# Substitution energy, distance to the site's neighbours and change in volume per atom of bismuth-doped crystals

Calculations with PBE, run in Quantum ESPRESSO, provide the substitution energy, distance to the site's neighbours and change in volume per atom of the 19 bismuth-doped crystals in the table below.

```
crystal     crystal structure                      defect  substitution energy (eV)  mean distance to neighbours (Å)  change in volume (%)
SrLi2HfGe2              P-62m  Bi-doped, cell of 36 atoms                      -0.2                           2.8016                   1.3
SrZrO3                   Imma  Bi-doped, cell of 30 atoms                       8.1                           2.2286                   2.3
GeSnO4                   P2/c  Bi-doped, cell of 24 atoms                       3.1                           2.1837                   6.9
MgHf2IN3               P4/mmm  Bi-doped, cell of 28 atoms                       6.4                           2.3901                   2.1
Si8GeSn                   R3m  Bi-doped, cell of 40 atoms                       1.0                           2.6624                   0.3
NbN                   WC type  Bi-doped, cell of 36 atoms                       6.4                           2.4459                   2.3
ZrHfTi2N4               I-4m2  Bi-doped, cell of 32 atoms                       7.6                           2.3674                   4.2
KMgF3        cubic perovskite  Bi-doped, cell of 35 atoms                       7.4                           2.3739                   8.8
Cd4Te3Se                 P3m1  Bi-doped, cell of 32 atoms                       1.7                           2.8864                   0.4
Cd2TeSe                  P3m1  Bi-doped, cell of 36 atoms                       1.8                           2.8802                   0.4
MgMn2Te3                P-3m1  Bi-doped, cell of 36 atoms                       0.9                           3.1942                   2.3
Si3Ge3N8                 R-3m  Bi-doped, cell of 28 atoms                       5.6                           2.1226                   7.6
Mg2Zr3O8               P6_3mc  Bi-doped, cell of 26 atoms                       7.9                           2.2485                   2.0
Nb3Ge                   Pm-3n  Bi-doped, cell of 32 atoms                       1.3                           2.9889                   1.7
ZrTi2N3                  Immm  Bi-doped, cell of 30 atoms                       7.7                           2.3654                   4.6
ZrMnO3                    R3c  Bi-doped, cell of 40 atoms                       3.4                           2.3950                   2.5
ZrTiPb2O6                P4mm  Bi-doped, cell of 40 atoms                       1.2                           2.2969                  -0.3
CoNi2S4              I4_1/amd  Bi-doped, cell of 28 atoms                       2.3                           2.5951                   8.7
Si5Ge                   P-3m1  Bi-doped, cell of 36 atoms                       1.8                           2.6596                   1.6
```

The substitution energy and the distance to the site's neighbours tend to move in opposite directions: a higher substitution energy usually comes with a smaller distance to the site's neighbours. The tendency does not hold for Bi-doped NbN and Bi-doped ZrTiPb2O6. Although Bi-doped NbN has a higher substitution energy (6.4 eV against 1.2 eV), its distance to the site's neighbours is larger than that of Bi-doped ZrTiPb2O6 (2.4459 Å against 2.2969 Å). Another exception comes from Bi-doped ZrHfTi2N4 and Bi-doped GeSnO4. The substitution energy of Bi-doped ZrHfTi2N4 is higher (7.6 eV versus 3.1 eV), yet Bi-doped ZrHfTi2N4 has a larger distance to the site's neighbours than Bi-doped GeSnO4, with 2.3674 Å compared with 2.1837 Å. The mean distance to the site's neighbours is 2.9869 Å among the 3 crystals that contain tellurium, compared with 2.4453 Å among the others. The distance to the site's neighbours ranges from 2.1226 Å for Bi-doped Si3Ge3N8 to 3.1942 Å for Bi-doped MgMn2Te3.

The calculations treat the defects as neutral and take the pure elements as the source and sink of exchanged atoms.